**Crystals that contain niobium, calculated density and volume per atom**

The table lists density and volume per atom for 17 crystals that contain niobium. All values were calculated with PBE+rVV10L in VASP.

\begin{tabular}{lrr}
\hline
crystal & density (g/cm³) & volume per atom (Å³) \\
\hline
NbSi2 (fluorite) & 4.5 & 18.37 \\
NbAl3 (I4/mmm) & 4.5 & 15.91 \\
NbSi2 (P6\_422) & 5.6 & 14.72 \\
TiNbC2 (P4/mmm) & 6.3 & 10.80 \\
NbP (WC type) & 6.5 & 15.90 \\
NbN (zinc blende) & 6.5 & 13.66 \\
NbMoTe2Se2 (P-6m2) & 7.0 & 23.69 \\
NbC (WC type) & 7.5 & 11.55 \\
LuNbO4 (P-4m2) & 8.1 & 11.36 \\
Nb3Ga (Pm-3n) & 8.4 & 17.18 \\
HfNbO4 (P-4m2) & 8.5 & 10.97 \\
NbAg (CsCl type) & 9.3 & 17.86 \\
NbMo (CsCl type) & 9.4 & 16.67 \\
NbAg (Cmmm) & 9.5 & 17.48 \\
HfNbC2 (P4/mmm) & 10.3 & 11.87 \\
NbPd3 (I4/mmm) & 11.1 & 15.39 \\
Ta4Nb2C3N3 (P-62m) & 12.2 & 11.19 \\
\hline
\end{tabular}

The density does not follow the volume per atom in any clear way in these data. Density equals mean atomic mass over volume per atom. The factor 1.6605 converts u per Å³ into g/cm³.